Calculated volume per atom and density of crystals that contain silver

Below you will find 13 crystals that contain silver, together with their volume per atom and density. These numbers were calculated using VASP and r2SCAN. Unlike the other columns, the mean atomic mass is simply worked out from the formula of each crystal.

| crystal | mean atomic mass (u) | volume per atom (Å³) | density (g/cm³) |
|---|---|---|---|
| Ag3Au2Pt (C2) | 152.1 | 16.959 | 14.9 |
| GaInAg2Te4 (I-4) | 113.8 | 32.335 | 5.8 |
| Ag3Pd3Sn2 (R3m) | 110.0 | 17.239 | 10.6 |
| CsKInAgBr6 (F-43m) | 87.4 | 33.319 | 4.4 |
| LiIn2Ag (P4/mmm) | 86.1 | 19.944 | 7.2 |
| Cu2Ag4AsPSe8 (C2) | 81.0 | 23.812 | 5.6 |
| AgC (P6_3/mmc) | 59.9 | 15.320 | 6.5 |
| BaSrAgSbO6 (I-4) | 55.1 | 14.040 | 6.5 |
| Ag3PO4 (P-43n) | 52.3 | 13.611 | 6.4 |
| Ag2Sb8O21 (C2/m) | 49.2 | 11.542 | 7.1 |
| Mg2GaAgS4 (I-42m) | 44.3 | 22.037 | 3.3 |
| Sc2CuAgO4 (P2/m) | 40.7 | 13.361 | 5.1 |
| NaBeAgF4 (P6_3) | 30.8 | 13.185 | 3.9 |

Of the crystals in the table, CsKInAgBr6 has the largest volume per atom, at 33.319 Å³, and Ag2Sb8O21 has the smallest, at 11.542 Å³. There is a tendency here: the larger the volume per atom, the higher the mean atomic mass. It does not hold for every pair. Compared with Ag3Au2Pt, Cu2Ag4AsPSe8 has the larger volume per atom (23.812 Å³ against 16.959 Å³), yet its mean atomic mass of 81.0 u is lower than the 152.1 u of Ag3Au2Pt. The same thing happens with Mg2GaAgS4 and AgC. Although Mg2GaAgS4 has a larger volume per atom than AgC (22.037 Å³ versus 15.320 Å³), its mean atomic mass is lower (44.3 u versus 59.9 u). Among the crystals in the table, 3 contain indium. Their mean volume per atom is 28.533 Å³, whereas the mean for the others is 16.111 Å³.